### Results for point defects in crystals that contain scandium: maximum shift of a host atom and defect formation energy

The table lists maximum shift of a host atom and defect formation energy for 9 point defects in crystals that contain scandium, calculated with PET-MAD-S 1.6+D3(BJ) in UPET.

| crystal | crystal structure | defect | max. shift of a host atom (Å) | defect formation energy (eV) |
|---|---|---|---|---|
| YSc4N5 | Immm | N vacancy (site 1 of 3), cell of 29 atoms | 0.11 | 4.545 |
| ScAlInN3 | P3m1 | N vacancy (next to 3 In and 3 Sc), −1.5% biaxial strain in the (0001) plane, cell of 23 atoms | 0.09 | 2.841 |
| NaScZn4As4 | P2/m | Zn-on-As antisite (next to 1 Na, 2 Sc and 4 Zn), cell of 30 atoms | 0.12 | 2.625 |
| Sc3Al4GaN8 | R-3m | N vacancy (next to 3 Al and 3 Sc), cell of 31 atoms | 0.02 | 4.775 |
| ScZrAgSe4 | Imma | Zr vacancy, cell of 27 atoms | 0.28 | 7.683 |
| YSc2GaN4 | R3m | Y vacancy, cell of 31 atoms | 0.14 | 8.004 |
| Y9Sc2InN12 | C2/m | Sc-on-Y antisite (site 3 of 4), cell of 24 atoms | 0.07 | -0.095 |
| Sc3AlGa2N6 | C2/m | Ga vacancy, cell of 35 atoms | 0.14 | 6.368 |
| Y2ScInN4 | R3m | In interstitial, cell of 33 atoms | 1.42 | 9.190 |

Sorting by maximum shift of a host atom roughly sorts by defect formation energy too: the larger the maximum shift of a host atom, the higher the defect formation energy, on the whole. Exceptions exist, among them the Zn-on-As antisite in NaScZn4As4 and the N vacancy in Sc3Al4GaN8. The maximum shift of a host atom of the Zn-on-As antisite in NaScZn4As4 is larger (0.12 Å versus 0.02 Å), while its defect formation energy is lower (2.625 eV versus 4.775 eV). At the top in defect formation energy stands the In interstitial in Y2ScInN4 with 9.190 eV, at the bottom the Sc-on-Y antisite in Y9Sc2InN12 with -0.095 eV. These are neutral defects. Their energies count atoms as exchanged with the pure elements.